**Table of electron affinity, ionisation energy and band gap for films that contain oxygen**

Below are 12 films that contain oxygen with their electron affinity, ionisation energy and band gap, each calculated with PW91 using GPAW. The structures were relaxed beforehand with PBE.

| crystal | crystal structure | film | electron affinity (eV) | ionisation energy (eV) | band gap (eV) |
|---|---|---|---|---|---|
| Li2O(110) | antifluorite | 8.2 Å | 1.52 | 4.9 | 3.339 |
| ScPO4(110) | I4_1/amd | 4.7 Å | 3.86 | 7.9 | 4.028 |
| MgBe3O4(010) | Cm | 7.1 Å | 1.98 | 5.8 | 3.862 |
| LiBO2(110) | I-42d | 7.4 Å | 1.13 | 6.5 | 5.400 |
| Y2O3(0001) | R-3c | 5.1 Å | 1.49 | 3.4 | 1.921 |
| Al2O3(0001) | R-3c | 8.8 Å | 1.90 | 6.6 | 4.684 |
| Ta2O5(100) | Cmmm | 5.8 Å | 4.13 | 6.2 | 2.038 |
| SrHfCO(11-20) | R3m | 6.9 Å | 2.01 | 2.8 | 0.834 |
| Zn3SO2(110) | Cmc2_1 | 15.5 Å | 4.91 | 6.5 | 1.549 |
| Ga2O3(0001) | R-3c | 4.5 Å | 4.00 | 6.3 | 2.262 |
| NaLuO2(001) | I4_1/amd | 7.5 Å | 1.58 | 4.3 | 2.725 |
| SiGeO4(110) | C222_1 | 5.1 Å | 4.27 | 8.5 | 4.211 |

As a rule, a larger band gap goes with a higher ionisation energy in this table. Compare Li2O(110) and Zn3SO2(110): the band gap is 3.339 eV against 1.549 eV, the ionisation energy 4.9 eV against 6.5 eV, so Li2O(110) combines a larger band gap with an ionisation energy that is lower.

LiBO2(110) and ScPO4(110) also deviate. The band gap of LiBO2(110) is larger (5.400 eV against 4.028 eV), but its ionisation energy, 6.5 eV, is lower than the 7.9 eV of ScPO4(110). The band gap is largest for LiBO2(110) (5.400 eV) and smallest for SrHfCO(11-20) (0.834 eV).